### Computed band gaps of crystals that contain iodine

Calculations with SCAN, performed in VASP, yield the band gaps of the 17 crystals that contain iodine listed below. The geometries on which these values rest were obtained by relaxation with PBE. The mean atomic mass is determined by the formula alone and requires no calculation.

| crystal | mean atomic mass (u) | band gap (eV) |
|---|---|---|
| CdAg2IN (P4/mmm) | 93.8 | 0.000 |
| InTlAsI (Fmmm) | 130.3 | 0.000 |
| Cr2PI (Pmn2_1) | 65.5 | 0.000 |
| CuAuI2 (P3m1) | 128.6 | 0.404 |
| Cs2Sn2I3Br3 (Pmmm) | 112.4 | 0.493 |
| CsSnI3 (P4/mbm) | 126.5 | 0.744 |
| Cs2SnPbI6 (P4/m) | 135.3 | 1.193 |
| Cs2Au2I3Cl3 (Fmm2) | 114.7 | 1.256 |
| CsGeI2Br (Pmm2) | 107.8 | 1.522 |
| CsGeI2Br (C2) | 107.8 | 1.609 |
| TlI (rock salt) | 165.6 | 2.501 |
| CsGeI3 (P2_1/m) | 117.2 | 2.644 |
| ZnTl2I2Cl2 (P2_1) | 114.1 | 3.735 |
| ZnTl2ICl3 (P2_1) | 101.1 | 3.890 |
| RbNaICl (P4mm) | 67.7 | 4.269 |
| SrI2 (Pnma) | 113.8 | 4.275 |
| Rb5ICl4 (P4/mmm) | 69.6 | 4.403 |

The band gap hardly distinguishes RbNaICl from SrI2 (4.269 eV against 4.275 eV). The mean atomic mass, however, is 67.7 u for RbNaICl and 113.8 u for SrI2. For the crystals in the table, the mean atomic mass does not follow the band gap in any evident way. The 5 crystals that contain chlorine have a mean band gap of 3.511 eV. For the remaining crystals the mean is 1.282 eV.